Ionisation energy, surface energy and electron affinity across films that contain antimony

We now look at 9 films that contain antimony. Their ionisation energy, surface energy and electron affinity, as given below, come from PBEsol calculations carried out in Quantum ESPRESSO.

| crystal | crystal structure | film | ionisation energy (eV) | surface energy (J/m²) | electron affinity (eV) |
|---|---|---|---|---|---|
| Al4SbAs2P(11-20) | R3m | 6.1 Å | 5.16 | 0.78 | 5.1 |
| Al3In2SbAs4(11-20) | R3m | 6.3 Å | 5.14 | 0.65 | 4.8 |
| InBSbP(11-20) | P3m1 | 5.8 Å | 4.89 | 0.59 | 4.7 |
| PtSb2(001) | Pa-3 | 12.9 Å | 4.63 | 0.92 | 4.5 |
| In5Sb2As3(100) | I-4m2 | 8.9 Å | 4.63 | 0.48 | 4.0 |
| GaSb(10-10) | wurtzite | 11.2 Å | 4.48 | 0.47 | 4.1 |
| BiSb3(11-20) | R3m | 8.8 Å | 4.32 | 0.40 | 4.2 |
| ScPdSb(110) | half-Heusler | 8.9 Å | 3.88 | 1.39 | 3.8 |
| SrCdSbF(100) | P4/nmm | 4.4 Å | 3.65 | 0.54 | 3.2 |

Crystals with a higher ionisation energy mostly have a larger electron affinity as well, although this is a tendency rather than a strict rule. Compare In5Sb2As3(100) with BiSb3(11-20). Although the ionisation energy of In5Sb2As3(100) (4.63 eV) is higher than that of BiSb3(11-20) (4.32 eV), the electron affinity of In5Sb2As3(100) (4.0 eV) is smaller than that of BiSb3(11-20) (4.2 eV).